Values for band gaps of 13 crystals of space group R3m come from HSE06@PBE calculations run in GPAW. All structures had been relaxed with PBE before these runs. Only the mean atomic mass is not a calculated value. It follows from the formula.

| crystal | band gap (eV) | mean atomic mass (u) |
|---|---|---|
| SiC3 | 2.4 | 16 |
| ZrSi3O8 | 6.1 | 25 |
| KNaNb2O6 | 4.2 | 34 |
| K4BeAsP | 1.6 | 39 |
| Li2Zn2AsP | 1.7 | 42 |
| K2TaNbO6 | 4.1 | 45 |
| Mg2AsBr | 0.8 | 51 |
| AlBiO3 | 4.0 | 57 |
| Zn2SeS | 2.4 | 60 |
| MgHgS2 | 1.6 | 72 |
| GeTe | 0.8 | 100 |
| HfZnSb2 | 0.8 | 122 |
| Tl3AsSe3 | 1.4 | 132 |

The 4 crystals that contain oxygen have a mean band gap of 4.6 eV, the others 1.5 eV. The mean atomic mass and the band gap tend to move in opposite directions: higher mean atomic mass, smaller band gap. One exception is AlBiO3. Its mean atomic mass is higher than that of K4BeAsP (57 u vs 39 u), but its band gap is larger (4.0 eV vs 1.6 eV).